Calculated values of band gaps for 10 crystals that contain sulfur follow. Method: PBE0. Program: VASP 6.6.1. The structures used here were first relaxed with r2SCAN+D3(BJ). The column of mean atomic mass comes from the chemical formula alone.

| crystal | structure | mean atomic mass (u) | band gap (eV) |
|---|---|---|---|
| P2S3 | P2_1/c | 32 | 3.90 |
| Bi5SbS9 | Cm | 97 | 1.77 |
| As2S3 | P2_1/c | 49 | 3.42 |
| Bi5SbTe2S7 | Cm | 110 | 1.44 |
| ZrSnS4 | P2/m | 56 | 1.46 |
| Bi2S3 | Pnnm | 103 | 1.82 |
| Ti2Sn3Se5S5 | Cm | 67 | 1.55 |
| ScInS3 | P3m1 | 51 | 3.10 |
| MgTiS3 | P4mm | 34 | 2.73 |
| ZrS2 | CdI2 type | 52 | 2.35 |

Bi5SbTe2S7 sits at the bottom in band gap with 1.44 eV. P2S3 sits at the top with 3.90 eV. A larger band gap mostly goes with a lower mean atomic mass in this table. Bi2S3 runs against this: its band gap is larger than that of ZrSnS4 (1.82 eV against 1.46 eV), yet its mean atomic mass is higher (103 u against 56 u). Similar band gap, different mean atomic mass: Bi5SbTe2S7 with 1.44 eV and 110 u, ZrSnS4 with 1.46 eV and 56 u. Of the listed crystals, 3 contain bismuth. Their mean band gap is 1.68 eV, against 2.64 eV for the remainder.